Calculated values (PET-OMat-S, UPET) of the minimum optical phonon frequency, longitudinal speed of sound, lattice parameter a and elastic constant C11 for 11 crystals with the half-Heusler structure follow.

| crystal | min. optical phonon at Γ (cm⁻¹) | longitudinal speed of sound (km/s) | a (Å) | C11 (GPa) |
|---|---|---|---|---|
| MgZnSn | 135.6 | 3.41 | 6.462 | 51.78 |
| InAgAu | 95.8 | 2.49 | 6.520 | 62.00 |
| MgAuSb | 107.9 | 3.20 | 6.527 | 79.68 |
| CaMgGe | 193.8 | 4.86 | 6.796 | 82.72 |
| InNiSn | 133.4 | 3.93 | 6.232 | 130.93 |
| FeNiSb | 155.9 | 4.39 | 5.868 | 145.19 |
| ZrPtGe | 167.3 | 4.67 | 6.204 | 196.95 |
| LuNiSb | 155.3 | 4.45 | 6.256 | 203.26 |
| TiNiSi | 292.8 | 7.10 | 5.577 | 256.93 |
| TiCoP | 302.9 | 7.48 | 5.446 | 301.73 |
| NbFeBi | 175.1 | 4.90 | 6.092 | 306.68 |

Of all entries, TiCoP has the highest longitudinal speed of sound, at 7.48 km/s, and InAgAu the lowest, at 2.49 km/s. Where the minimum optical phonon frequency is higher, the longitudinal speed of sound is mostly higher too. The tendency fails for MgZnSn and InNiSn. Although MgZnSn has the higher minimum optical phonon frequency (135.6 cm⁻¹ against 133.4 cm⁻¹), its longitudinal speed of sound is lower (3.41 km/s against 3.93 km/s).